Results for crystals that contain indium, formation energy and volume per atom

Calculated here with rev-vdW-DF2 in VASP: formation energy and volume per atom of 16 crystals that contain indium, one row per crystal. For reference, the mean atomic mass is read off the formula rather than calculated.

| crystal | structure | formation energy (eV/atom) | volume per atom (Å³) | mean atomic mass (u) |
|---|---|---|---|---|
| In2Pb3S6 | P3m1 | -0.46 | 28.8 | 94.9 |
| InBN2 | R32 | -0.17 | 12.9 | 38.4 |
| InPbH2N | P-6m2 | 0.57 | 18.8 | 67.6 |
| Na5In3O4 | Cm | -1.03 | 21.6 | 43.6 |
| InAgO | Pma2 | -0.44 | 19.1 | 79.6 |
| Ga2In2Te2SeS | Cm | -0.40 | 29.5 | 91.9 |
| In2SeS | R3m | -0.54 | 28.2 | 85.2 |
| InCuSb | I4mm | 0.15 | 21.8 | 100.0 |
| In3Cu5O4 | Cm | -0.54 | 16.1 | 60.5 |
| Ga3In2BN6 | P-6 | -0.03 | 15.7 | 44.5 |
| GaInTeSe2 | P3m1 | -0.34 | 25.5 | 94.0 |
| In2BrCl | Amm2 | -0.92 | 30.8 | 86.2 |
| Ga3InTe4 | P3m1 | -0.30 | 31.9 | 104.3 |
| ScInPCl | P4mm | -0.86 | 26.5 | 56.5 |
| In2Ge2Te4S | R3m | -0.19 | 28.1 | 101.9 |
| InSiTe3 | P-31m | -0.19 | 31.2 | 105.1 |

Of all entries, Ga3InTe4 comes out with the largest volume per atom (31.9 Å³) and InBN2 with the smallest volume per atom (12.9 Å³). Set side by side, mean atomic mass and volume per atom mostly move in the same direction, a higher mean atomic mass going with a larger volume per atom.

Not every pair follows the tendency. The mean atomic mass of InCuSb is higher than that of In2SeS (100.0 u versus 85.2 u), while its volume per atom of 21.8 Å³ is smaller than the 28.2 Å³ of In2SeS. Those that contain nitrogen, 3 in number, average a volume per atom of 15.8 Å³. For the other crystals the mean is 26.1 Å³.